Calculated values of minimum optical phonon frequency, elastic constant C12 and transverse speed of sound: crystals of three elements

The table lists the minimum optical phonon frequency, elastic constant C12 and transverse speed of sound of 17 crystals of three elements, calculated with MACE-MPA-0+D3(BJ) in MACE.

\begin{tabular}{lrrr}
\hline
crystal & min. optical phonon at Γ (cm⁻¹) & C12 (GPa) & transverse speed of sound (km/s) \\
\hline
Si5PbN8 (R-3m) & 133.8 & 133.75 & 5.55 \\
Al3InO6 (R3) & 170.1 & 160.92 & 4.75 \\
ZrSiS (P4/nmm) & 145.1 & 124.37 & 4.68 \\
Ca3ZnO4 (Pm-3m) & -116.0 & 68.53 & 4.37 \\
LuAl3O6 (R3) & 160.7 & 166.20 & 4.14 \\
Al5InP6 (P31m) & 83.3 & 73.88 & 3.74 \\
ScGa3O6 (R3) & 154.4 & 163.50 & 3.71 \\
MgHfO3 (R32) & 137.1 & 115.49 & 3.28 \\
Sc2CdO4 (spinel) & 117.9 & 124.97 & 3.24 \\
TiNiGe (half-Heusler) & 234.6 & 109.91 & 3.22 \\
Lu3GaO6 (R3) & 116.6 & 148.29 & 2.75 \\
AlGa4As5 (I-4m2) & 59.6 & 34.88 & 2.71 \\
LuYO3 (P3m1) & 116.0 & 154.04 & 2.67 \\
NbInC2 (P6\_3mc) & 41.8 & 91.53 & 2.44 \\
Ga6As5N (P3m1) & 35.2 & 65.31 & 2.30 \\
CsZnCl3 (cubic perovskite) & 38.4 & 29.30 & 2.23 \\
NaAgCl2 (P4/mmm) & 50.6 & 34.04 & 1.78 \\
\hline
\end{tabular}

The minimum optical phonon frequency and the elastic constant C12 tend to go up and down together across the table. LuYO3 and TiNiGe run against this trend. The elastic constant C12 of LuYO3 is higher (154.04 GPa versus 109.91 GPa), while its minimum optical phonon frequency is lower (116.0 cm⁻¹ versus 234.6 cm⁻¹). The minimum optical phonon frequency ranges from -116.0 cm⁻¹ for Ca3ZnO4 to 234.6 cm⁻¹ for TiNiGe. Where a phonon frequency is shown with a minus sign, it is imaginary, and the structure cannot be regarded as stable in this form.